# Crystals of space group Fmm2: longitudinal speed of sound, minimum optical phonon frequency and transverse speed of sound

The longitudinal speed of sound, minimum optical phonon frequency and transverse speed of sound below are computed values. We got them with PET-MAD-S 1.6 in UPET 0.3.1, for 9 crystals of space group Fmm2.

| crystal | longitudinal speed of sound (km/s) | min. optical phonon at Γ (cm⁻¹) | transverse speed of sound (km/s) |
|---|---|---|---|
| W2MoSi5Ge | 6.69 | 143.75 | 4.238 |
| ZrTa2NbSi2 | 5.46 | 115.38 | 3.201 |
| W10Si5Ge | 5.32 | 96.50 | 2.926 |
| ZrHfTa2Si2 | 4.98 | 99.54 | 2.891 |
| W4Mo3 | 4.87 | 52.49 | 2.730 |
| V3GeTe5Se | 4.52 | 67.94 | 2.612 |
| TiZnCu2Se2S2 | 4.62 | 67.98 | 2.050 |
| ZnCu2PbSe2S2 | 4.03 | 62.55 | 2.017 |
| Cs2PtH3F3 | 2.38 | 68.76 | 1.218 |

Which crystal has the highest minimum optical phonon frequency? That's W2MoSi5Ge, at 143.75 cm⁻¹. The lowest belongs to W4Mo3, at 52.49 cm⁻¹. Now compare the minimum optical phonon frequency with the longitudinal speed of sound. A higher minimum optical phonon frequency mostly comes with a higher longitudinal speed of sound.

But look at Cs2PtH3F3 and W4Mo3. Cs2PtH3F3 has the higher minimum optical phonon frequency, 68.76 cm⁻¹ against 52.49 cm⁻¹. Yet its longitudinal speed of sound is lower: 2.38 km/s against 4.87 km/s. Split the table. The 4 crystals that contain silicon have a mean minimum optical phonon frequency of 113.79 cm⁻¹. The others have 63.94 cm⁻¹. These results say nothing about whether the crystals can be made. Some of them have only been proposed on paper.